# Films with (11-20) faces: mean nearest-neighbour distance and surface energy

For 9 films with (11-20) faces, the mean nearest-neighbour distance and surface energy were calculated with PET-OMat-S, using UPET, and are listed in the table.

```
crystal            crystal structure   film  mean nearest-neighbour distance (Å)  surface energy (J/m²)
GaInSbAs(11-20)                  R3m  8.6 Å                                2.603                   0.29
ZnSiSb2(11-20)                   R3m  8.6 Å                                2.588                   0.39
Mg5Se2S3(11-20)                  R3m  8.2 Å                                2.436                   0.47
AlGa3As2P2(11-20)                R3m  7.9 Å                                2.398                   0.66
CdZnS2(11-20)                    R3m  8.0 Å                                2.362                   0.32
FeCo(11-20)                  WC type  7.3 Å                                2.356                   2.23
Mg2Zn2CdS5(11-20)                R3m  5.9 Å                                2.355                   0.44
BeSiP2(11-20)                    R3m  9.0 Å                                2.155                   0.94
Ga3AlN4(11-20)                  P3m1  4.7 Å                                1.870                   1.87
```

The surface energy is highest for FeCo(11-20) and lowest for GaInSbAs(11-20), with values of 2.23 J/m² and 0.29 J/m². Crystals with a higher surface energy tend to have a smaller mean nearest-neighbour distance. One exception is Mg5Se2S3(11-20). Its surface energy of 0.47 J/m² is higher than the 0.32 J/m² of CdZnS2(11-20), but its mean nearest-neighbour distance, 2.436 Å, is larger than that of CdZnS2(11-20), 2.362 Å.